This table holds calculated density and volume per atom for 17 crystals of space group Cm. The method was PBEsol, run in VASP.

```
crystal        density (g/cm³)  volume per atom (Å³)
CaInTlN2                   8.0                16.119
HfTiNb2O8                  6.0                12.373
TiTa2VSi8                  6.7                14.069
BiSb3Te6                   7.1                31.369
Mg3Zn4O7                   4.5                11.854
CoNiGeS4                   4.6                16.307
TaNbSb2                   10.4                20.684
Ga2In2As3P                 5.2                24.738
Al4In2As3N3                4.8                17.405
AlGa3In2As3P3              4.7                23.024
In6BiSb2P3                 5.6                30.314
CrW2MoC4                  12.0                 9.785
GaIn3Bi2Sb2                6.4                34.617
Al3GaIn2Sb5As              4.9                29.760
MnCdPI                     5.7                23.704
Cd10TeSe8S                 5.6                28.426
HfTaNb5N7                 10.3                10.658
```

Sorting by the volume per atom does not sort the density in any clear way. Density in g/cm³ equals 1.6605 times the mean atomic mass in u, divided by the volume per atom in Å³. GaIn3Bi2Sb2 has the largest volume per atom in the table, at 34.617 Å³. CrW2MoC4 has the smallest, at 9.785 Å³.